Formation energy, minimum direct gap and effective hole mass for a set of crystals of three elements

The table below lists the calculated formation energy, minimum direct gap and effective hole mass of 11 crystals of three elements, obtained with LDA in CP2K. Mean atomic masses need no calculation of this kind, since they follow from the formula.

| crystal | formation energy (eV/atom) | minimum direct gap (eV) | hole mass (mₑ) | mean atomic mass (u) |
|---|---|---|---|---|
| AlGa5P6 (P31m) | -0.45 | 1.400 | 0.27 | 46.79 |
| Al4SbAs3 (Amm2) | -0.39 | 0.890 | 0.23 | 56.81 |
| TiZnO3 (Imma) | -2.63 | 1.894 | 1.18 | 32.25 |
| Ga4InN5 (Imm2) | -0.66 | 1.079 | 0.34 | 46.37 |
| Al3SbAs2 (I-4m2) | -0.37 | 1.273 | 0.22 | 58.76 |
| YGa5N6 (P3m1) | -0.88 | 1.723 | 0.63 | 43.46 |
| Ga2TeSe (P6_3mc) | -0.42 | 0.311 | 0.15 | 86.50 |
| HgPbTe2 (P6_3mc) | -0.09 | 0.582 | 0.38 | 165.75 |
| TiSi2C3 (P3m1) | -0.12 | 1.187 | 0.69 | 23.34 |
| MgCdO2 (P4/nmm) | -1.93 | 1.520 | 0.70 | 42.18 |
| Zn2Cd5S7 (R3m) | -0.72 | 0.969 | 0.31 | 65.52 |

As a rule, though not without exceptions, a larger minimum direct gap goes with a lower formation energy in this table. Compare Al3SbAs2 with Zn2Cd5S7. With 1.273 eV against 0.969 eV, Al3SbAs2 has the larger minimum direct gap, and still its formation energy is higher: -0.37 eV/atom against -0.72 eV/atom. Turning to TiSi2C3 and Ga2TeSe, we meet another exception. The minimum direct gap is larger for TiSi2C3 (1.187 eV) than for Ga2TeSe (0.311 eV), yet the formation energy of TiSi2C3 is higher, at -0.12 eV/atom compared with -0.42 eV/atom for Ga2TeSe.